Results for crystals of space group P-3m1: Fermi velocity and formation energy

The table lists the Fermi velocity and formation energy of 11 crystals of space group P-3m1, calculated with PBEsol in CP2K 2026.2.

```
crystal  mean Fermi velocity (×10⁵ m/s)  formation energy (eV/atom)
FeNiTe2                             2.9                      −0.039
VMoC2                               3.2                      −0.143
TiTaN2                              3.6                      −1.448
Nb2CN                               4.6                      −0.981
HfTaN2                              5.0                      −1.381
IrRu                                5.4                      −0.024
LiNiSn2                             7.4                      −0.211
WMoN2                               7.5                      −0.552
NbW2                                8.1                      −0.045
LiAgSn2                             9.8                      −0.129
CuAuSn2                            11.3                      −0.090
```

Values of the formation energy range from −1.448 eV/atom for TiTaN2 to −0.024 eV/atom for IrRu. For the crystals listed, the Fermi velocity shows no clear dependence on the formation energy.